## Worked example: the surface energy, work function, band gap and density of states near the Fermi level of films with (11-20) faces

We begin with a table of 10 films with (11-20) faces. It shows the surface energy, work function, band gap and density of states near the Fermi level of each crystal, calculated in GPAW with PBEsol.

| crystal | crystal structure | film | surface energy (J/m²) | work function (eV) | band gap (eV) | DOS within 0.2 eV of the Fermi level (states/eV per atom) |
|---|---|---|---|---|---|---|
| Ti2C(11-20) | R-3m | 6.1 Å | 3.19 | 3.16 | 0.000 | 1.2 |
| VN(11-20) | WC type | 8.1 Å | 3.67 | 4.15 | 0.000 | 0.6 |
| W2SiGe(11-20) | P-6m2 | 9.4 Å | 2.38 | 4.60 | 0.000 | 0.5 |
| CoPtO2(11-20) | R-3m | 8.4 Å | 1.88 | 4.71 | 0.000 | 0.5 |
| HfTaSi2(11-20) | R-3m | 3.7 Å | 1.97 | 4.34 | 0.000 | 0.5 |
| WMoN2(11-20) | P3m1 | 7.3 Å | 1.60 | 4.26 | 0.000 | 0.5 |
| TaNbC2(11-20) | P-6m2 | 6.1 Å | 2.78 | 3.84 | 0.000 | 0.4 |
| In2Bi(11-20) | P6_3/mmc | 8.1 Å | 0.38 | 3.78 | 0.000 | 0.3 |
| MgBC(11-20) | P-6m2 | 4.3 Å | 1.77 | 3.54 | 0.000 | 0.2 |
| Si2GeC(11-20) | P6_3mc | 3.4 Å | 0.50 | 4.52 | 0.000 | 0.1 |

There is a general tendency for the density of states near the Fermi level to be higher where the surface energy is higher. Not every crystal fits this picture. For TaNbC2(11-20) the surface energy is 2.78 J/m², which is higher than the 1.88 J/m² of CoPtO2(11-20), but for CoPtO2(11-20) the density of states near the Fermi level is 0.5 states/eV per atom, and that of TaNbC2(11-20), 0.4 states/eV per atom, is lower. Of the crystals in the table, VN(11-20) has the highest surface energy, 3.67 J/m², and In2Bi(11-20) has the lowest, 0.38 J/m².